### Crystals with the zinc-blende structure compared by band gap, lattice parameter a and Fermi velocity

Below you will find 12 crystals with the zinc-blende structure, each with its band gap, lattice parameter a and Fermi velocity. These numbers were calculated, not measured: the method is LDA, and the program is VASP. One thing to know about LDA: its band gaps are usually too small compared with measurements.

| crystal | band gap (eV) | a (Å) | mean Fermi velocity (×10⁵ m/s) |
|---|---|---|---|
| BiSb | 0.0 | 6.981 | 5.784 |
| NbN | 0.0 | 4.697 | 3.810 |
| CoGe | 0.0 | 5.147 | 5.266 |
| PtS | 0.0 | 5.317 | 6.156 |
| FeN | 0.0 | 4.159 | 3.748 |
| FeAs | 0.0 | 5.133 | 3.549 |
| CeTe | 0.0 | 7.003 | 0.427 |
| VN | 0.0 | 4.356 | 2.479 |
| ZrN | 0.0 | 4.900 | 6.640 |
| LuSe | 0.0 | 6.105 | 6.006 |
| HfN | 0.0 | 4.830 | 7.485 |
| GaSi | 0.0 | 5.535 | 7.824 |

If you compare the lattice parameter a with the Fermi velocity, no clear pattern shows up in this table.